The table lists outward shift of the neighbours, maximum shift of a host atom, defect formation energy and density of states near the Fermi level for 8 point defects in crystals that contain boron, calculated with PBE in GPAW.

```
crystal    crystal structure                                     defect  mean outward shift of neighbours (Å)  max. shift of a host atom (Å)  defect formation energy (eV)  DOS within 0.4 eV of the Fermi level (states/eV per atom)
YB4                   P4/mbm  B vacancy (site 1 of 3), cell of 39 atoms                                  0.03                            0.2                          2.03                                                      0.176
ScNbB2                Pmc2_1               Sc vacancy, cell of 31 atoms                                  0.03                            0.1                          4.46                                                      0.546
LaB4C2                  Amm2               La vacancy, cell of 27 atoms                                 -0.02                            0.1                          1.23                                                      0.065
LaAl2Ru2B             P4/mmm        Ru-on-Al antisite, cell of 24 atoms                                 -0.02                            0.1                          2.28                                                      0.561
AlInB2P4                 R3m               In vacancy, cell of 31 atoms                                 -0.52                            0.7                         -0.40                                                      0.156
WB2                 P6_3/mmc                W vacancy, cell of 47 atoms                                 -0.05                            0.1                          1.07                                                      0.274
ScRh3B                 Pm-3m        Sc-on-Rh antisite, cell of 40 atoms                                  0.13                            0.2                          0.39                                                      0.408
B2TeS2                     –        Te vacancy, sheet, cell of 34 atoms                                 -0.05                            0.2                          0.16                                                      0.344
```

The defect formation energy is highest for the Sc vacancy in ScNbB2, at 4.46 eV, and lowest for the In vacancy in AlInB2P4, at -0.40 eV. Where the defect formation energy is higher, the maximum shift of a host atom is usually smaller. An exception: the B vacancy in YB4 has a higher defect formation energy than the W vacancy in WB2 (2.03 eV against 1.07 eV), while its maximum shift of a host atom is larger (0.2 Å against 0.1 Å).

All defects are neutral, and their energies are for atoms exchanged with the pure elements.